For 10 crystals that contain zinc, the band gap, volume per atom and density were calculated with BLYP+D3, using SIESTA, and are given in the following table. Unlike the other columns, the mean atomic mass is obtained from the formula and not from calculation.

<table>
<tr><th>crystal</th><th>band gap (eV)</th><th>volume per atom (Å³)</th><th>density (g/cm³)</th><th>mean atomic mass (u)</th></tr>
<tr><td>ZnAs (Pbca)</td><td>0.51</td><td>20.4</td><td>5.7</td><td>70.2</td></tr>
<tr><td>ZnCdTeSe (Pmm2)</td><td>0.55</td><td>29.1</td><td>5.5</td><td>96.1</td></tr>
<tr><td>ZnTe (zinc blende)</td><td>1.06</td><td>29.7</td><td>5.4</td><td>96.5</td></tr>
<tr><td>Zn6Cd2TeSeS6 (Pm)</td><td>0.63</td><td>23.0</td><td>4.6</td><td>63.5</td></tr>
<tr><td>Zn3CdSeS3 (Cm)</td><td>1.45</td><td>22.3</td><td>4.5</td><td>60.5</td></tr>
<tr><td>Mg3ZnO4 (Cmmm)</td><td>3.44</td><td>9.6</td><td>4.4</td><td>25.3</td></tr>
<tr><td>ZnS (P6_3mc)</td><td>2.30</td><td>19.6</td><td>4.1</td><td>48.7</td></tr>
<tr><td>Mg3ZnSO3 (Amm2)</td><td>1.14</td><td>11.8</td><td>3.8</td><td>27.3</td></tr>
<tr><td>Mg3ZnS2O2 (Cmmm)</td><td>2.07</td><td>14.4</td><td>3.4</td><td>29.3</td></tr>
<tr><td>Mg3ZnS4 (Cmmm)</td><td>1.17</td><td>18.0</td><td>3.1</td><td>33.3</td></tr>
</table>

Crystals with a larger volume per atom tend to have a higher mean atomic mass as well. An exception is Zn6Cd2TeSeS6 compared with ZnAs. Although Zn6Cd2TeSeS6 has the larger volume per atom, 23.0 Å³ against 20.4 Å³, its mean atomic mass of 63.5 u is lower than the 70.2 u of ZnAs.